# The minimum direct gap, ionisation energy and electron affinity of films with (101) faces

Listed below are the minimum direct gap, ionisation energy and electron affinity of 6 films with (101) faces, each of them calculated at the r2SCAN+D3(BJ)-ATM level with the unnamed code.

| crystal | crystal structure | film | minimum direct gap (eV) | ionisation energy (eV) | electron affinity (eV) |
|---|---|---|---|---|---|
| SrCu2S2(101) | I4/mmm | 10.7 Å | 1.03 | 4.5 | 3.50 |
| ZrSO(101) | P4/nmm | 9.3 Å | 1.63 | 5.6 | 3.94 |
| BiVO4(101) | I4_1/a | 4.7 Å | 3.49 | 6.9 | 3.40 |
| HfO2(101) | P4_2/nmc | 14.6 Å | 4.93 | 7.1 | 2.27 |
| GeO2(101) | rutile | 12.1 Å | 2.46 | 7.7 | 5.22 |
| TiO2(101) | I4_1/amd | 3.5 Å | 3.80 | 8.2 | 4.65 |

The highest ionisation energy in the table is found for TiO2(101), namely 8.2 eV, and the lowest for SrCu2S2(101), namely 4.5 eV. As a rough tendency, rather than a strict rule, the ionisation energy is higher for those crystals whose minimum direct gap is larger. BiVO4(101) runs against this tendency: its minimum direct gap of 3.49 eV is larger than that of GeO2(101) (2.46 eV), yet its ionisation energy, 6.9 eV, is lower than the 7.7 eV found for GeO2(101).